# Calculated elastic constant C11, elastic constant C33 and formation energy for crystals of space group P-3m1

The following table gives calculated elastic constant C11, elastic constant C33 and formation energy for 17 crystals of space group P-3m1. The calculations used PET-OMat-S and were carried out with UPET 0.3.1.

| crystal | C11 (GPa) | C33 (GPa) | formation energy (eV/atom) |
|---|---|---|---|
| RbAgCl2 | 33.3 | 47 | -1.27 |
| BaCaLi2Sb2 | 72.0 | 58 | -0.95 |
| Mn3CoTe4 | 79.3 | 77 | -0.11 |
| Au3Sn2Sb4 | 80.3 | 87 | -0.02 |
| NaCu4Se4 | 82.1 | 77 | -0.30 |
| CrAuSe2 | 100.5 | 98 | -0.16 |
| LaAl2Ga2 | 103.1 | 94 | -0.31 |
| NaLi2LaP2 | 116.4 | 74 | -0.94 |
| NbMnSb2 | 119.5 | 144 | -0.04 |
| VMnP2 | 189.4 | 332 | -0.67 |
| NiCu2Ag | 211.1 | 218 | 0.13 |
| Ti3MoGe2 | 236.3 | 359 | -0.48 |
| Ti3Fe6Sn2C | 238.9 | 329 | 0.03 |
| Ta4V6GaSi | 254.8 | 312 | -0.26 |
| Hf4Al2CN | 264.1 | 249 | -0.92 |
| Sc2ZrN3 | 417.8 | 410 | -1.96 |
| Ta5AlC6 | 517.7 | 501 | -0.48 |

The elastic constant C33 and the elastic constant C11 broadly increase together: where the elastic constant C33 is higher, the elastic constant C11 is usually higher. One case that departs from this is Au3Sn2Sb4, whose elastic constant C33 of 87 GPa exceeds the 74 GPa of NaLi2LaP2, while its elastic constant C11 of 80.3 GPa is lower than the 116.4 GPa of NaLi2LaP2.

The mean elastic constant C33 is 360 GPa for the 3 crystals that contain carbon and 170 GPa for the rest of the table. Values of the elastic constant C33 lie between 47 GPa, for RbAgCl2, and 501 GPa, for Ta5AlC6.